# Point defects in crystals that contain gallium, calculated change in volume per atom and distance to the site's neighbours

The table below lists the change in volume per atom and distance to the site's neighbours of 7 point defects in crystals that contain gallium, calculated at the PET-OMAD-S+D3(BJ) level with UPET 0.3.1.

```
crystal      crystal structure                                                                defect  change in volume (%)  mean distance to neighbours (Å)
Ga5InSb4As2               P3m1                                            Si-doped, cell of 36 atoms                 −0.35                            2.429
Ga2TeSe                 P6_3mc                    12.5% Sb, +0.8% biaxial strain in the (0001) plane                 −0.28                            2.586
GaIn2As3                 I-4m2                                             P-doped, cell of 30 atoms                 −0.75                            2.453
GaAs                    Cmc2_1    C-doped, +1% biaxial strain in the (10-10) plane, cell of 32 atoms                 −2.03                            2.037
GaInO3                     R32                                                               16.7% H                  4.16                            1.886
GaAlN2                    P3m1  Ge-doped, +1.6% biaxial strain in the (0001) plane, cell of 32 atoms                  0.19                            1.903
GaAgTe2                  I-42d                                            Hg-doped, cell of 32 atoms                  0.90                            2.750
```

The largest distance to the site's neighbours belongs to Hg-doped GaAgTe2 (2.750 Å) and the smallest to GaInO3 with 16.7% H (1.886 Å). Comparing change in volume per atom with distance to the site's neighbours across the table shows no obvious pattern.